## Results for crystals that contain selenium: volume per atom, effective hole mass and effective electron mass

For 15 crystals that contain selenium, the volume per atom, effective hole mass and effective electron mass were calculated with LDA, using VASP, and the results are collected in the table. The mean atomic mass is given for reference and is obtained from the formula alone.

| crystal | structure | volume per atom (Å³) | hole mass (mₑ) | mean atomic mass (u) | electron mass (mₑ) |
|---|---|---|---|---|---|
| K2PtSeS | Pmmn | 23.87 | 1.35 | 77 | 0.472 |
| SrAu2Se4 | I4_1/a | 24.38 | 1.14 | 114 | 0.630 |
| CsPt2Se3 | R-3m | 26.96 | 0.98 | 127 | 0.349 |
| Mo2Se3S | P3m1 | 18.84 | 0.93 | 77 | 0.520 |
| MoSe2 | R3m | 19.46 | 0.91 | 85 | 0.528 |
| WMoTe2Se2 | P-6m2 | 21.73 | 0.72 | 115 | 0.420 |
| GeSe2 | P3_221 | 25.05 | 0.55 | 77 | 0.482 |
| Al2Se3 | R-3c | 19.99 | 0.49 | 58 | 0.103 |
| Sr2Bi2Se5 | P-3m1 | 28.10 | 0.32 | 110 | 0.173 |
| Mg2Zn3Te4Se | Imm2 | 27.86 | 0.28 | 83 | 0.122 |
| Zn3CdSe3S | R3m | 22.21 | 0.24 | 72 | 0.097 |
| Zn4TeSe3 | Cm | 23.02 | 0.23 | 78 | 0.092 |
| Zn4CdSe5 | I-4m2 | 22.75 | 0.20 | 77 | 0.081 |
| In2SeS | R3m | 26.43 | 0.17 | 85 | 0.093 |
| Ga4In4Se7S | P3m1 | 25.16 | 0.13 | 83 | 0.077 |

The largest effective electron mass in this set belongs to SrAu2Se4 (0.630 mₑ) and the smallest to Ga4In4Se7S (0.077 mₑ). As a rule, where the effective electron mass is larger, the effective hole mass is larger too. Compare MoSe2 with K2PtSeS: although MoSe2 has the larger effective electron mass, 0.528 mₑ as opposed to 0.472 mₑ, its effective hole mass (0.91 mₑ) is smaller than that of K2PtSeS (1.35 mₑ). Likewise, the effective electron mass of GeSe2 is larger than that of CsPt2Se3, with 0.482 mₑ against 0.349 mₑ, while the effective hole mass of GeSe2 is smaller, at 0.55 mₑ against 0.98 mₑ. A mean effective electron mass of 0.489 mₑ is found for the 3 crystals that contain molybdenum, compared with 0.231 mₑ for all others.